# Results for crystals of space group Amm2: formation energy and Drude plasma energy

The table below lists the formation energy and Drude plasma energy of 8 crystals of space group Amm2, calculated with r2SCAN in the unnamed plane-wave code.

| crystal | formation energy (eV/atom) | Drude plasma energy (eV) |
|---|---|---|
| TaWSi2Ge2 | −0.15 | 4.452 |
| Mo2Si3Ge | −0.36 | 2.225 |
| TiNbAl4 | −0.45 | 4.179 |
| La2ZnSi | −0.58 | 2.167 |
| V3CN2 | −0.85 | 3.282 |
| Ti3SiN2 | −1.12 | 3.033 |
| Hf2TiMoN2 | −1.15 | 3.499 |
| Hf2TiNbN2 | −1.29 | 3.785 |

- In this table, the Drude plasma energy shows no clear dependence on the formation energy.
- At the two ends of the range in formation energy are Hf2TiNbN2, with −1.29 eV/atom, and TaWSi2Ge2, with −0.15 eV/atom.
- The 4 crystals that contain nitrogen have a mean formation energy of −1.10 eV/atom, compared with −0.39 eV/atom for the remaining ones.